Crystals that contain tantalum, calculated volume per atom, Drude plasma energy and density

The table below holds volume per atom, Drude plasma energy and density for 11 crystals that contain tantalum. All values were calculated with PBEsol using GPAW.

| crystal | structure | volume per atom (Å³) | Drude plasma energy (eV) | density (g/cm³) |
|---|---|---|---|---|
| TaAlCoIr | P4mm | 13.58 | 5.40 | 14.0 |
| TaVC2 | R3m | 12.46 | 4.19 | 8.5 |
| TaW2Mo | F-43m | 15.98 | 7.21 | 16.7 |
| TaWC | R3m | 12.96 | 5.57 | 16.1 |
| TaGa3 | I4/mmm | 15.56 | 2.62 | 10.4 |
| TiTa2C3 | Immm | 10.65 | 6.65 | 11.6 |
| Ta2Si | CdI2 type | 17.22 | 4.52 | 12.5 |
| Ta2Ge | CdI2 type | 17.76 | 4.09 | 13.5 |
| HfTaCN | R3m | 11.28 | 6.98 | 14.2 |
| TiTaC2 | R3m | 13.35 | 4.39 | 7.9 |
| TaPd3 | I4/mmm | 14.96 | 4.44 | 13.9 |

Crystals with a higher Drude plasma energy mostly have a higher density as well. TiTa2C3 and TaPd3 go against the trend. Drude plasma energy: 6.65 eV and 4.44 eV. Density: 11.6 g/cm³ and 13.9 g/cm³, so the density of TiTa2C3 is lower. TiTaC2 against TaGa3 is a further case. The Drude plasma energy of TiTaC2 is higher (4.39 eV against 2.62 eV), while its density, at 7.9 g/cm³, is lower than the 10.4 g/cm³ found for TaGa3.